## The elastic constant C44, effective hole mass and shear modulus of crystals that contain bismuth

Using GPAW and PBE, we calculated the elastic constant C44, effective hole mass and shear modulus for 6 crystals that contain bismuth, and the table shows the results.

```
crystal     structure  C44 (GPa)  hole mass (mₑ)  shear modulus (GPa)
Zr2Rh2BiSb        R3m       56.3            0.41                 56.7
Al4BiSb3        P-4m2       34.5            0.12                 27.5
Al3BiSb2        I-4m2       33.9            0.10                 27.0
Li6BiAs        P4/mmm       46.8            0.28                 26.4
CaMg2Bi2        P-3m1       23.2            0.09                 22.4
BaLiBi          P-62m       23.2            0.15                 15.7
```

Crystals with a higher elastic constant C44 tend to have a larger effective hole mass as well, though not in every case. Not every crystal fits. Al3BiSb2 has an elastic constant C44 of 33.9 GPa and BaLiBi one of 23.2 GPa, so the elastic constant C44 of Al3BiSb2 is higher. Yet the effective hole mass of Al3BiSb2 is smaller: 0.10 mₑ against 0.15 mₑ. No crystal in the table exceeds the effective hole mass of Zr2Rh2BiSb, at 0.41 mₑ, and none falls below that of CaMg2Bi2, at 0.09 mₑ.